For 8 films that contain nickel, the density of states near the Fermi level and work function were computed at the PBEsol level with SIESTA 5.4.2. The values are given in the table. The geometries were taken from an earlier relaxation with PBE.

| crystal | crystal structure | film | DOS within 0.2 eV of the Fermi level (states/eV per atom) | work function (eV) |
|---|---|---|---|---|
| MnNiSb(110) | half-Heusler | 8.3 Å | 0.34 | 4.2 |
| Al2NiPt(100) | Pmn2_1 | 8.3 Å | 0.45 | 4.7 |
| Co2NiSi6(101) | I4/mmm | 3.7 Å | 0.49 | 4.7 |
| LaNiBN(100) | P4/nmm | 5.6 Å | 0.50 | 2.7 |
| Ni2PtSi6(11-20) | P-3m1 | 5.9 Å | 0.51 | 4.9 |
| BaNi2As2(001) | C2/m | 11.9 Å | 0.68 | 4.1 |
| LaNi2SiSn(100) | I4mm | 4.3 Å | 0.69 | 3.5 |
| VNiPd(110) | Imm2 | 8.6 Å | 1.25 | 4.7 |

The density of states near the Fermi level and the work function did not follow each other in any evident way. The extremes of the work function were 4.9 eV for Ni2PtSi6(11-20) and 2.7 eV for LaNiBN(100).